**Computed values of work function and density of states near the Fermi level, films that contain oxygen**

Listed below are the work function and density of states near the Fermi level of 7 films that contain oxygen, as calculated with PBEsol in CP2K 2026.2. The crystal structures had been relaxed with r2SCAN before these calculations.

| crystal | crystal structure | film | work function (eV) | DOS within 0.2 eV of the Fermi level (states/eV per atom) |
|---|---|---|---|---|
| LiTiO2(001) | I4_1/amd | 6.3 Å | 2.4 | 0.262 |
| Sr2VO4(001) | I4/mmm | 6.3 Å | 1.8 | 0.396 |
| TaMoO4(100) | Cmmm | 13.9 Å | 4.5 | 0.467 |
| Zr3O2(10-11) | R-3c | 13.8 Å | 3.0 | 0.489 |
| Pt3O4(111) | Pm-3n | 6.4 Å | 5.5 | 0.835 |
| InAuO2(10-10) | R-3m | 4.8 Å | 5.6 | 0.958 |
| Sr2AlO4(001) | I4/mmm | 6.2 Å | 4.1 | 1.081 |

InAuO2(10-10) has the largest work function of all entries (5.6 eV), while Sr2VO4(001) has the smallest (1.8 eV). In most cases, the crystal with the higher density of states near the Fermi level also has the larger work function. This does not hold for Sr2AlO4(001) and Pt3O4(111). The density of states near the Fermi level of Sr2AlO4(001) is higher (1.081 states/eV per atom against 0.835 states/eV per atom), but its work function of 4.1 eV is smaller than the 5.5 eV of Pt3O4(111).